For this comparison I took 11 crystals of space group P-6m2 and calculated their bulk modulus and density with MACE-MPA-0, using MACE 0.3.16.

```
crystal      bulk modulus (GPa)  density (g/cm³)
KZn4PO3                      67              4.3
TiCrAlC                     161              4.6
Tl3BrCl2                     19              5.8
InNiSn2                      56              7.4
HfMo2N3                     326             10.6
HfCo6Si2Ge4                 183              8.7
CoRu7                       322             11.7
Sc2GaInSe6                   55              4.7
TiMo3N4                     365              8.2
Y2AlCoO6                    158              4.8
AlGaMo4C2                   182              7.9
```

I see a general tendency for the bulk modulus to be higher when the density is higher. It is a tendency, not a law. The rule does not hold for Tl3BrCl2 compared with KZn4PO3. Its density is higher (5.8 g/cm³ versus 4.3 g/cm³), but its bulk modulus is lower (19 GPa versus 67 GPa). The 3 crystals that contain molybdenum average 8.9 g/cm³ in density. The remaining ones average 6.5 g/cm³.